The table below gives calculated density, formation energy and volume per atom for 15 crystals of space group C2/m, obtained with r2SCAN+D3(BJ) as implemented in the unnamed code. The column giving mean atomic mass is obtained from each formula and is not an outcome of the calculations.

```
crystal,mean atomic mass (u),density (g/cm³),formation energy (eV/atom),volume per atom (Å³)
CaAu2Sn2,134.29,9.3,-0.51,24.0
TaBr3O,87.33,5.9,-1.81,24.7
Hf2TiSe4S2,87.21,6.2,-1.57,23.2
Hf3SnSe2S6,83.71,5.9,-1.45,23.5
PtSn2Se2S4,79.85,5.8,-0.55,22.8
TiSn2Se2S4,63.50,4.6,-0.80,23.0
Zr3Hf2S10,63.42,4.7,-1.89,22.6
SbAsS3,58.57,4.1,-0.25,23.8
Nb2Sn3S10,57.50,4.3,-0.81,22.4
Ga2SeS4,49.52,3.7,-0.57,22.1
YGa4N5,43.78,7.0,-0.55,10.4
MgZnO2,30.42,5.4,-2.30,9.4
Ca3V2O8,26.93,3.5,-3.10,12.7
ScAlN2,24.99,4.2,-1.77,9.8
MgCdH4O4,20.47,3.9,-1.53,8.8
```

- There is a broad tendency for a higher density to go with a higher mean atomic mass.
- YGa4N5 and TiSn2Se2S4 go against this tendency. The density of YGa4N5 is higher (7.0 g/cm³ compared with 4.6 g/cm³), but its mean atomic mass, at 43.78 u, is lower than the 63.50 u of TiSn2Se2S4.
- Although the atoms of TiSn2Se2S4 are heavier than those of YGa4N5, each occupies more space (23.0 Å³ against 10.4 Å³), and this is why TiSn2Se2S4 has the lower density.
- At 9.3 g/cm³, the density of CaAu2Sn2 is the highest in the table, whereas that of Ca3V2O8, at 3.5 g/cm³, is the lowest.